Each row of the table is one of 6 crystals of space group Pnc2, and the columns give the longitudinal speed of sound, lattice parameter a, density and Poisson's ratio. All values come from calculations with MACE-MPA-0, run in MACE.

```
crystal	longitudinal speed of sound (km/s)	a (Å)	density (g/cm³)	Poisson's ratio
SnSiO4	6.06	4.84	5.734	0.32
Y2TaNbO8	6.12	5.23	6.090	0.35
TiNbO4	7.08	5.06	4.936	0.37
Ti2TaNbO8	7.10	4.96	6.067	0.34
Sc2TaNbO8	7.38	5.06	5.724	0.28
TaNbAl2O8	7.70	4.81	6.067	0.29
```

Of all crystals in the table, Y2TaNbO8 has the highest density (6.090 g/cm³) and TiNbO4 the lowest (4.936 g/cm³). There is no clear connection between the density and the longitudinal speed of sound among these crystals. SnSiO4 and Sc2TaNbO8 have nearly the same density (5.734 g/cm³ and 5.724 g/cm³), but clearly different values of the longitudinal speed of sound: 6.06 km/s and 7.38 km/s.